### Crystals of two elements, calculated volume per atom, density and band gap

Below are volume per atom, density and band gap of 8 crystals of two elements. All values come from PBE+D3(BJ) calculations in the unnamed code.

```
crystal  structure  volume per atom (Å³)  density (g/cm³)  band gap (eV)
TlBi        P4/mmm                30.542             11.2          0.000
CdBi2       I4/mmm                27.888             10.5          0.000
In2Te3    I4_1/amd                29.369              6.9          0.000
YN       rock salt                14.427              5.9          0.173
ZnSe        P4/nmm                21.556              5.6          1.560
SnS2      P6_3/mmc                22.101              4.6          0.000
TiCl4         P2/c                25.122              2.5          2.418
SiO2         I-42d                14.664              2.3          5.929
```

Crystals with a higher density mostly have a smaller band gap. An exception: the density of YN is higher than that of SnS2 (5.9 g/cm³ against 4.6 g/cm³), whereas its band gap is larger (0.173 eV against 0.000 eV).